**The net spin moment per atom and energy above the bulk of sheets that contain phosphorus from calculation**

For 14 sheets that contain phosphorus, the net spin moment per atom and energy above the bulk were computed with VASP using rev-vdW-DF2. The values are collected in the table below.

| crystal | form | net moment per atom (μB) | energy above the bulk (J/m²) |
|---|---|---|---|
| MnPS3 | 2 layers | 1.0 | 0.294 |
| CrPCl | 2 layers | 0.7 | 0.419 |
| NiPO3 | single layer | 0.4 | 0.364 |
| MnCrP2S6 | 2 layers | 0.7 | 0.322 |
| Mn2As3P2Cl3 | single layer | 0.8 | 0.531 |
| NiSnP2Se6 | single layer | 0.2 | 0.291 |
| MnInPCl | single layer | 0.7 | 0.391 |
| CrAgP2Se6 | single layer | 0.3 | 0.282 |
| MnFeP2S6 | 2 layers | 0.8 | 0.329 |
| CoAs2PCl2 | single layer | 0.2 | 0.216 |
| MnGeP2Se6 | single layer | 0.5 | 0.275 |
| FeCoP2S6 | 2 layers | 0.5 | 0.331 |
| Fe2PBr | 2 layers | 1.1 | 0.527 |
| Fe2PCl | 3 layers | 1.1 | 0.445 |

A larger net spin moment per atom generally goes along with a higher energy above the bulk in this table. The tendency is not without exceptions. Thus MnPS3 has a larger net spin moment per atom than CrPCl (1.0 μB against 0.7 μB), yet its energy above the bulk is lower: 0.294 J/m² compared with 0.419 J/m². In the case of MnCrP2S6 and NiPO3, the trend fails as well. With 0.7 μB, the net spin moment per atom of MnCrP2S6 is larger than that of NiPO3 (0.4 μB), whereas the energy above the bulk of MnCrP2S6, at 0.322 J/m², is lower than the 0.364 J/m² of NiPO3. A mean energy above the bulk of 0.283 J/m² holds for the 3 crystals that contain selenium, and one of 0.379 J/m² for all other entries.